Here are 11 crystals of space group P3m1 with their maximum zone-centre phonon frequency without LO shift, shear modulus and elastic constant C13, calculated with PET-MAD-S 1.6 using UPET. Unlike the other columns, the mean atomic mass is simply worked out from the formula.

| crystal | mean atomic mass (u) | max. phonon at Γ, no LO shift (cm⁻¹) | shear modulus (GPa) | C13 (GPa) |
|---|---|---|---|---|
| VW3CN3 | 82.06 | 656 | 163.1 | 188.32 |
| Hf2NbC2N | 81.32 | 647 | 159.5 | 147.02 |
| Ga2PN | 46.11 | 573 | 62.1 | 65.71 |
| HfWSi | 130.14 | 422 | 59.5 | 148.04 |
| GaBSbN | 54.08 | 841 | 58.2 | 29.02 |
| Si6SnC9 | 24.71 | 1239 | 44.3 | 95.81 |
| Al2CuAu | 78.62 | 348 | 34.4 | 90.68 |
| Ge4SnPb3 | 128.85 | 242 | 21.5 | 26.20 |
| LuZnAgP2 | 82.03 | 307 | 19.8 | 54.28 |
| BaSrHgAs2 | 115.08 | 148 | 18.6 | 27.12 |
| GaAuTeSe | 118.32 | 259 | 7.4 | 25.59 |

Of all the crystals here, VW3CN3 has the highest elastic constant C13 (188.32 GPa) and GaAuTeSe the lowest (25.59 GPa). There is a tendency for a higher shear modulus to come with a higher elastic constant C13.

Compare Ga2PN with Si6SnC9. The shear modulus of Ga2PN is higher (62.1 GPa against 44.3 GPa), and still its elastic constant C13 of 65.71 GPa is lower than that of Si6SnC9, which is 95.81 GPa. On average, the elastic constant C13 is 143.72 GPa for the 3 crystals that contain carbon and 58.33 GPa for the others.